## Computed surface energy, work function, density of states near the Fermi level and mean nearest-neighbour distance across films that contain boron

The table lists the surface energy, work function, density of states near the Fermi level and mean nearest-neighbour distance of 14 films that contain boron, calculated with PBEsol in VASP.

```
crystal        crystal structure    film  surface energy (J/m²)  work function (eV)  DOS within 0.2 eV of the Fermi level (states/eV per atom)  mean nearest-neighbour distance (Å)
CoNi3B2(110)                Fmm2   5.4 Å                    2.8                4.94                                                      0.919                                2.016
CoB(001)                    Pnma   5.8 Å                    3.6                5.16                                                      0.869                                1.884
FeB(001)                    Pnma   5.9 Å                    3.3                4.83                                                      0.606                                1.889
CoNiB2(100)                 C2/m   3.6 Å                    2.5                5.10                                                      0.600                                1.947
YB2(11-20)                P6/mmm   9.8 Å                    2.3                3.04                                                      0.478                                2.048
AlBAsN(010)                   Cm   3.9 Å                    1.6                4.26                                                      0.461                                1.669
FeB4(001)                   Pnnm   4.5 Å                    3.0                5.45                                                      0.437                                1.720
CoB4(010)                   Pnnm   8.0 Å                    3.5                5.52                                                      0.332                                1.752
AlBPN(010)                    Cm   4.6 Å                    1.1                4.38                                                      0.298                                1.694
TaB2(11-20)               P6/mmm   9.3 Å                    2.6                4.82                                                      0.280                                1.978
MgBC(11-20)                P-6m2   5.7 Å                    1.8                3.37                                                      0.277                                1.842
Li2Pt3B(001)              P4_332  10.1 Å                    1.6                4.39                                                      0.268                                2.252
GaBSbN(11-20)                R3m   5.2 Å                    0.6                4.55                                                      0.233                                1.777
AlB2PN2(100)                Imm2   4.0 Å                    1.3                4.73                                                      0.229                                1.665
```

- A larger work function generally goes with a higher surface energy, although not in every case.
- A departure from this pattern appears for GaBSbN(11-20) and YB2(11-20). The work function is larger for GaBSbN(11-20) (4.55 eV) than for YB2(11-20) (3.04 eV), yet the surface energy is lower for GaBSbN(11-20) (0.6 J/m²) than for YB2(11-20) (2.3 J/m²).
- A similar work function does not guarantee a similar surface energy. TaB2(11-20) and AlB2PN2(100) have a work function of 4.82 eV and 4.73 eV but a surface energy of 2.6 J/m² and 1.3 J/m².
- The highest surface energy in the table belongs to CoB(001), at 3.6 J/m², and the lowest surface energy to GaBSbN(11-20), at 0.6 J/m².